**Effective electron mass and effective hole mass: results for crystals of space group I-4**

This table covers 17 crystals of space group I-4. Listed are effective electron mass and effective hole mass, calculated at the GLLB-SC level with GPAW 26.7.0. The calculations used structures previously relaxed with r2SCAN.

| crystal | electron mass (mₑ) | hole mass (mₑ) |
|---|---|---|
| ZnAlGaS4 | 0.292 | 0.6 |
| Mg2SiGeP4 | 0.616 | 0.4 |
| Si9Pb | 0.271 | 0.2 |
| GaInCdSe4 | 0.155 | 0.4 |
| Ga2CdSe4 | 0.166 | 0.4 |
| Cd2SiGeAs4 | 0.038 | 0.1 |
| Ga2HgSe4 | 0.139 | 0.3 |
| Be2SiSnP4 | 0.330 | 0.3 |
| TiSnSe4 | 0.596 | 0.7 |
| ZnGa2Se4 | 0.162 | 0.4 |
| ZrHfTi2O8 | 6.238 | 2.0 |
| TiSnS4 | 0.689 | 1.0 |
| ZnGa2S4 | 0.252 | 0.5 |
| AlPO4 | 0.605 | 3.6 |
| GeSnS4 | 0.451 | 0.7 |
| Al2CdTe4 | 0.208 | 0.4 |
| ZrSnSe4 | 0.620 | 0.9 |

ZrHfTi2O8 has the largest effective electron mass, 6.238 mₑ, and Cd2SiGeAs4 the smallest, 0.038 mₑ. Effective electron mass and effective hole mass tend to rise together: where effective electron mass is larger, effective hole mass is usually larger. An exception: Si9Pb has an effective electron mass of 0.271 mₑ against 0.155 mₑ for GaInCdSe4, so the larger value, but an effective hole mass of 0.2 mₑ against 0.4 mₑ, which is smaller. For Mg2SiGeP4 and AlPO4, effective electron mass is nearly equal at 0.616 mₑ and 0.605 mₑ, while effective hole mass differs clearly, 0.4 mₑ against 3.6 mₑ. Averaged over the 3 crystals that contain titanium, effective electron mass is 2.508 mₑ. Over the other crystals it is 0.307 mₑ.